# Calculated effective electron mass and band gap of crystals that contain germanium

This table contains 6 crystals that contain germanium together with their effective electron mass and band gap. None of the values were taken from elsewhere, since I calculated all of them with PBEsol in VASP.

```
crystal     structure  electron mass (mₑ)  band gap (eV)
GeC2O6           C222               0.756            4.3
WGeO5              Pm               0.662            0.9
Si3GeO8          Fmm2               0.618            4.8
HfTiSiGeO8       Imm2               0.585            1.4
Zn2GePb2O8       C2/m               0.172            0.4
MgAg2GeS4        Ama2               0.155            0.6
```

The band gap ranges from 0.4 eV for Zn2GePb2O8 to 4.8 eV for Si3GeO8. As far as I can see, the effective electron mass tends to be larger where the band gap is larger, with some exceptions. An example that breaks the pattern is Si3GeO8 compared with GeC2O6. Its band gap (4.8 eV) is larger than that of GeC2O6 (4.3 eV), and still its effective electron mass (0.618 mₑ) is smaller than the 0.756 mₑ of GeC2O6.

Compared with measured band gaps, those from PBEsol are usually too small.